Overview of the calculated densities of states near the Fermi level of crystals that contain copper

Calculations with PBEsol+D3 in GPAW 26.7.0 were carried out for 9 crystals that contain copper. The resulting densities of states near the Fermi level are summarized in the table. The geometries used here had been obtained beforehand by relaxation with PBEsol. Unlike the other quantities, the mean atomic mass was not calculated but derived from the formula.

| crystal | structure | mean atomic mass (u) | DOS within 0.2 eV of the Fermi level (states/eV per atom) |
|---|---|---|---|
| CaCuBi | P6_3mc | 104.20 | 0.071 |
| InCuO | Cmme | 64.79 | 0.110 |
| Cu3Ag3Sn2 | Pmm2 | 93.96 | 0.264 |
| AlCu6Ge | Pmm2 | 60.11 | 0.277 |
| Al2Cu | antifluorite | 39.17 | 0.280 |
| Cu3Si | P-6m2 | 54.68 | 0.324 |
| Cu3Pb | P-6m2 | 99.46 | 0.407 |
| CuAuSb2 | P-3m1 | 126.01 | 0.419 |
| Cu3Sn | P-6m2 | 77.34 | 0.421 |

Values of the density of states near the Fermi level range from 0.071 states/eV per atom for CaCuBi to 0.421 states/eV per atom for Cu3Sn. A clear correlation between mean atomic mass and density of states near the Fermi level is not found in the present data.